## Results for crystals that contain antimony: volume per atom, formation energy and maximum atomic spin moment

For 10 crystals that contain antimony, the volume per atom, formation energy and maximum atomic spin moment were calculated with PBE in VASP 6.6.1. The results follow. The mean atomic mass follows directly from each formula and is not a calculated quantity.

```
crystal              volume per atom (Å³)  mean atomic mass (u)  formation energy (eV/atom)  max. spin moment of an atom (μB)
Y2CoSb2 (P6_3/mmc)                   24.3                  96.1                      −0.823                               1.0
Y3Ni3Sb4 (I-43d)                     21.4                  93.0                      −0.811                               0.0
Hf10CrSb5 (I422)                     21.2                 152.9                      −0.413                               0.3
FeNiSb6 (C2/m)                       24.0                 105.6                      −0.136                               0.0
CoSiSb (Pbca)                        17.0                  69.6                      −0.132                               0.0
TiCoCuSb (I4_1/amd)                  15.8                  73.0                      −0.124                               1.2
Mg2FeCuSb2 (Pnma)                    19.6                  68.6                      −0.112                               2.1
HfFeCu6Sb4 (I4mm)                    17.7                  91.9                       0.049                               2.7
Fe2CuAuSb2 (P-4m2)                   17.1                 102.6                       0.195                               2.2
Fe2CuSb (I-42m)                      15.1                  74.2                       0.221                               2.5
```

Crystals with a larger volume per atom tend to have a lower formation energy. The trend does not hold for Mg2FeCuSb2 against CoSiSb. Although Mg2FeCuSb2 has a larger volume per atom, 19.6 Å³ compared with 17.0 Å³, its formation energy of −0.112 eV/atom is higher than the −0.132 eV/atom of CoSiSb.